The table below lists maximum atomic spin moment and maximum gap near the Fermi level for 15 point defects in crystals that contain selenium. All values were calculated with HSE06 in VASP. Before the calculations, the structures were relaxed using PBE+D3(BJ).

| crystal | crystal structure | defect | max. spin moment of an atom (μB) | max. gap near the Fermi level (eV) |
|---|---|---|---|---|
| WMoSe2S2 | P3m1 | Fe-doped, cell of 24 atoms | 3.006 | 0.3 |
| GaInSe2 | R3m | Co-doped, cell of 28 atoms | 2.315 | 0.9 |
| WMoSe4 | P-6m2 | Re-doped, cell of 24 atoms | 0.400 | 0.7 |
| WSe2 | P6_3/mmc | Cl-doped, +4.5% biaxial strain in the (0001) plane, cell of 24 atoms | 0.395 | 0.4 |
| MoSe2 | P6_3/mmc | Br-doped, cell of 24 atoms | 0.364 | 0.5 |
| Mo2TeSe2S | P3m1 | Br-doped, cell of 24 atoms | 0.325 | 0.5 |
| W2Se3S | P3m1 | Br-doped, cell of 24 atoms | 0.299 | 0.7 |
| SnSeS | P-3m1 | As-doped, cell of 24 atoms | 0.263 | 0.5 |
| Sn2SeS3 | P3m1 | P-doped, cell of 24 atoms | 0.236 | 0.4 |
| Sn3Se2S4 | P-3m1 | As-doped, cell of 36 atoms | 0.234 | 0.3 |
| Sn3SeS5 | P3m1 | P-doped, cell of 36 atoms | 0.227 | 0.7 |
| InSe | P6_3/mmc | In-on-Se antisite, cell of 32 atoms | 0.186 | 0.3 |
| ZrSn2Se5S | P3m1 | In-doped, cell of 36 atoms | 0.127 | 0.7 |
| Bi2Te2Se | R-3m | Se-on-Bi antisite, cell of 35 atoms | 0.113 | 0.3 |
| ZrHf2SeS5 | P3m1 | Se vacancy, cell of 35 atoms | 0.054 | 1.2 |

No clear trend links the maximum gap near the Fermi level to the maximum atomic spin moment within this table. Fe-doped WMoSe2S2 shows the largest maximum atomic spin moment in the table, at 3.006 μB, while the Se vacancy in ZrHf2SeS5 shows the smallest, at 0.054 μB.